This table contains 9 crystals that contain ruthenium. Their net spin moments per atom were computed in FLEUR with revPBE. The structures used here had been relaxed beforehand with PBE. Unlike the other columns, the mean atomic mass follows directly from the formula.

<table>
<tr><th>crystal</th><th>structure</th><th>net moment per atom (μB)</th><th>mean atomic mass (u)</th></tr>
<tr><td>MnAlRu6</td><td>P4/mmm</td><td>0.1</td><td>86.0</td></tr>
<tr><td>Al6Co3AgRu2</td><td>P-3m1</td><td>0.1</td><td>54.1</td></tr>
<tr><td>Ba2TaRuO6</td><td>P4/mmm</td><td>0.1</td><td>65.3</td></tr>
<tr><td>CoRu7</td><td>Pmmm</td><td>0.2</td><td>95.8</td></tr>
<tr><td>Sr2RuSnO6</td><td>C2/m</td><td>0.2</td><td>49.1</td></tr>
<tr><td>CoRuH3</td><td>Cmcm</td><td>0.4</td><td>32.6</td></tr>
<tr><td>Co5Ru3</td><td>P-6m2</td><td>1.0</td><td>74.7</td></tr>
<tr><td>CoNi2Ru</td><td>F-43m</td><td>1.1</td><td>69.3</td></tr>
<tr><td>Co5Ru</td><td>P2/m</td><td>1.4</td><td>66.0</td></tr>
</table>

The net spin moment per atom does not follow the mean atomic mass in any clear way here.